Listed here are 14 films that contain germanium, each with its mean nearest-neighbour distance and electron affinity as calculated in GPAW at the PBEsol level.

| crystal | crystal structure | film | mean nearest-neighbour distance (Å) | electron affinity (eV) |
|---|---|---|---|---|
| Ca4SiGe(101) | P4/mmm | 4.1 Å | 3.073 | 2.20 |
| Ge3SnTe4(010) | Cm | 8.4 Å | 2.801 | 4.09 |
| AuGe2SbTe5(11-20) | P3m1 | 4.2 Å | 2.690 | 3.92 |
| GeSnTeSe(11-20) | R3m | 8.4 Å | 2.679 | 4.11 |
| Ge2SnS3(11-20) | P3m1 | 3.8 Å | 2.475 | 3.81 |
| MgGeP2(110) | I-42d | 8.2 Å | 2.344 | 4.41 |
| Ge3Cl(111) | – | 10 Å, H-capped, Cl at the surface | 2.308 | 5.56 |
| Si3Ge3SnC(010) | Cm | 7.7 Å | 2.160 | 4.73 |
| Mg3Ge2O5(001) | – | 10 Å, Ge at the surface | 2.070 | 3.19 |
| Si2GeC(11-20) | R3m | 3.5 Å | 1.943 | 4.22 |
| CdGeN2(11-20) | P3m1 | 8.2 Å | 1.919 | 4.96 |
| GeSnO4(110) | I4_1md | 9.2 Å | 1.901 | 6.34 |
| MgGeN2(11-20) | P3m1 | 4.8 Å | 1.860 | 4.41 |
| ZnGeN2(11-20) | R3m | 8.0 Å | 1.856 | 5.13 |

- As a rule of thumb for this table, a larger mean nearest-neighbour distance goes along with a smaller electron affinity, though not in every case.
- The tendency does not hold for Ge3Cl(111) and MgGeN2(11-20). Although the mean nearest-neighbour distance of Ge3Cl(111) is larger (2.308 Å against 1.860 Å), its electron affinity is larger than that of MgGeN2(11-20) (5.56 eV against 4.41 eV).
- The mean nearest-neighbour distance ranges from 1.856 Å for ZnGeN2(11-20) up to 3.073 Å for Ca4SiGe(101).